In a series of VASP calculations with PBEsol, the density and volume per atom were determined for 12 crystals that contain nitrogen, and the table summarizes the outcome. No calculation was needed for the mean atomic mass, which is obtained directly from the chemical formula.

| crystal | structure | density (g/cm³) | volume per atom (Å³) | mean atomic mass (u) |
|---|---|---|---|---|
| Sc3B2N5 | I4/mmm | 3.79 | 9.9 | 22.7 |
| Nb2MoN3 | P4/mmm | 8.70 | 10.3 | 54.0 |
| Sc3AlN4 | P2_1/m | 4.31 | 10.5 | 27.2 |
| ZrTiN2 | P3m1 | 6.56 | 10.6 | 41.8 |
| ZrNb5CN5 | P4mm | 8.16 | 10.8 | 53.2 |
| Nb4N5 | I4/m | 7.40 | 11.0 | 49.1 |
| Hf3NbN4 | Pm-3m | 12.78 | 11.1 | 85.6 |
| Y2Al3GaN6 | P1 | 4.55 | 12.5 | 34.4 |
| Ga4PN3 | P3m1 | 5.50 | 13.3 | 44.0 |
| ZrHf2N2 | R3m | 11.49 | 13.8 | 95.2 |
| HfGeSn4N8 | Pm | 6.31 | 15.8 | 59.9 |
| Ba3SbN | Pm-3m | 5.53 | 32.9 | 109.6 |

Within the table, Hf3NbN4 has the highest density, at 12.78 g/cm³, while Sc3B2N5 has the lowest, at 3.79 g/cm³. As a rule, though not without exceptions, the crystals with a higher mean atomic mass are also those with a higher density. One pair that departs from this trend is Ba3SbN and Nb2MoN3. Although the mean atomic mass of Ba3SbN is higher (109.6 u compared with 54.0 u), its density of 5.53 g/cm³ is lower than the 8.70 g/cm³ found for Nb2MoN3. That Ba3SbN is less dense than Nb2MoN3 even though its atoms are heavier is explained by the room they occupy, with a volume per atom of 32.9 Å³ against 10.3 Å³. Density being mean atomic mass divided by volume per atom, the larger volume outweighs the greater mass. The same kind of deviation also occurs for HfGeSn4N8 relative to ZrNb5CN5, where a higher mean atomic mass (59.9 u versus 53.2 u) is accompanied by a density that is lower (6.31 g/cm³ versus 8.16 g/cm³). The comparison of HfGeSn4N8 and ZrNb5CN5 shows that heavier atoms do not by themselves mean a higher density. The atoms of HfGeSn4N8 take up more room, 15.8 Å³ against 10.8 Å³ per atom, and since density is mean atomic mass over volume per atom, this makes HfGeSn4N8 the less dense crystal. If only the 3 crystals that contain hafnium are considered, the average density is 10.19 g/cm³, whereas the other crystals give an average of 6.06 g/cm³.

It should be kept in mind that such calculations cannot tell whether each of these crystals can be made, and several are known only on paper.